The table lists elastic constant C44 and Debye temperature for 12 crystals that contain selenium. We compute all values with PET-OMAD-S in UPET.

```json
[
  {"crystal": "Hg6Te3Se2S", "structure": "P3m1", "C44 (GPa)": 10.5, "elastic Debye temperature (K)": 133.44},
  {"crystal": "Hg4Te3Se", "structure": "R3m", "C44 (GPa)": 9.8, "elastic Debye temperature (K)": 125.04},
  {"crystal": "CaGa2Se4", "structure": "I-4", "C44 (GPa)": 15.2, "elastic Debye temperature (K)": 194.49},
  {"crystal": "GaAgSiSe4", "structure": "I-4", "C44 (GPa)": 25.7, "elastic Debye temperature (K)": 213.04},
  {"crystal": "CdSnSe2", "structure": "R-3m", "C44 (GPa)": 29.1, "elastic Debye temperature (K)": 213.34},
  {"crystal": "Zn2TeSe", "structure": "R-3m", "C44 (GPa)": 33.9, "elastic Debye temperature (K)": 239.78},
  {"crystal": "Zn5Te3Se2", "structure": "R3m", "C44 (GPa)": 20.8, "elastic Debye temperature (K)": 234.83},
  {"crystal": "HgAl2Se4", "structure": "spinel", "C44 (GPa)": 53.5, "elastic Debye temperature (K)": 264.76},
  {"crystal": "NaAsSe2", "structure": "R3m", "C44 (GPa)": 13.0, "elastic Debye temperature (K)": 240.18},
  {"crystal": "MgHgSe2", "structure": "R3m", "C44 (GPa)": 11.3, "elastic Debye temperature (K)": 164.51},
  {"crystal": "Sn2PbSe2S", "structure": "P3m1", "C44 (GPa)": 43.7, "elastic Debye temperature (K)": 208.95},
  {"crystal": "MgSe", "structure": "R3m", "C44 (GPa)": 9.5, "elastic Debye temperature (K)": 203.13}
]
```

The elastic constant C44 and the Debye temperature tend to rise together here: a higher elastic constant C44 usually comes with a higher Debye temperature. Compare Sn2PbSe2S with NaAsSe2: the elastic constant C44 of Sn2PbSe2S is higher (43.7 GPa against 13.0 GPa), and still its Debye temperature is lower, at 208.95 K against 240.18 K. HgAl2Se4 has the highest Debye temperature in the table, at 264.76 K, and Hg4Te3Se the lowest, at 125.04 K.